The table lists the density of states near the Fermi level, surface energy and band gap of 11 films that contain hydrogen, calculated with PBE in VASP 6.6.1.

| crystal | crystal structure | film | DOS within 0.2 eV of the Fermi level (states/eV per atom) | surface energy (J/m²) | band gap (eV) |
|---|---|---|---|---|---|
| TiH2(111) | fluorite | 23.0 Å | 0.656 | 1.27 | 0.0 |
| Sr2CoH6(111) | Fm-3m | 8.6 Å | 0.278 | 0.51 | 0.0 |
| NiHI(11-20) | P6_3/mmc | 11.1 Å | 0.649 | 0.26 | 0.0 |
| ZrCoH3(100) | Cmcm | 3.5 Å | 0.367 | 1.50 | 0.0 |
| NaLiGaH2(110) | I4mm | 4.3 Å | 0.157 | 0.32 | 0.0 |
| LaScH4(11-20) | R-3m | 7.3 Å | 0.336 | 0.71 | 0.0 |
| VMoH(010) | Cm | 4.7 Å | 0.888 | 2.63 | 0.0 |
| Ni2H(11-20) | R-3m | 5.1 Å | 1.488 | 1.99 | 0.0 |
| TiMoHN(11-20) | R3m | 5.9 Å | 0.709 | 2.27 | 0.0 |
| HfTiH4(11-20) | R-3m | 6.6 Å | 0.545 | 1.60 | 0.0 |
| LuH2(111) | fluorite | 11.6 Å | 0.208 | 0.87 | 0.0 |

Crystals with a higher surface energy mostly have a higher density of states near the Fermi level as well. Compare LuH2(111) with NiHI(11-20): the surface energy is 0.87 J/m² and 0.26 J/m², so LuH2(111) has the higher surface energy. The density of states near the Fermi level of LuH2(111) (0.208 states/eV per atom) is nevertheless lower than that of NiHI(11-20) (0.649 states/eV per atom). HfTiH4(11-20) and TiH2(111) deviate too: the higher surface energy belongs to HfTiH4(11-20) (1.60 J/m², against 1.27 J/m² for TiH2(111)), but so does the lower density of states near the Fermi level (0.545 states/eV per atom, against 0.656 states/eV per atom). In the table, VMoH(010) has the highest surface energy, at 2.63 J/m², and NiHI(11-20) has the lowest surface energy, at 0.26 J/m².